### Films with (11-20) faces, calculated mean nearest-neighbour distance, surface energy and net spin moment per atom

For 7 films with (11-20) faces, mean nearest-neighbour distance, surface energy and net spin moment per atom were calculated with PBEsol using Quantum ESPRESSO. The results are tabulated below.

```
crystal         crystal structure   film  mean nearest-neighbour distance (Å)  surface energy (J/m²)  net moment per atom (μB)
Mn2SeS(11-20)                P3m1  6.0 Å                               2.3330                  0.456                     2.167
CoPd(11-20)                  R-3m  7.9 Å                               2.4766                  2.073                     1.119
MnNiTe2(11-20)               R-3m  5.7 Å                               2.5850                  0.666                     0.893
KCrS2(11-20)                 R-3m  7.2 Å                               2.4970                  0.641                     0.750
NaCrSe2(11-20)               R-3m  3.7 Å                               2.5193                  0.518                     0.750
NiPd(11-20)                  R-3m  8.0 Å                               2.4884                  2.091                     0.568
TiN(11-20)                WC type  5.7 Å                               1.9835                  2.565                     0.160
```

Crystals with a higher surface energy mostly have a smaller net spin moment per atom. One exception is CoPd(11-20) compared with NaCrSe2(11-20): its surface energy is higher (2.073 J/m² against 0.518 J/m²), but its net spin moment per atom is larger (1.119 μB against 0.750 μB). The largest net spin moment per atom is found for Mn2SeS(11-20) and the smallest net spin moment per atom for TiN(11-20), at 2.167 μB and 0.160 μB.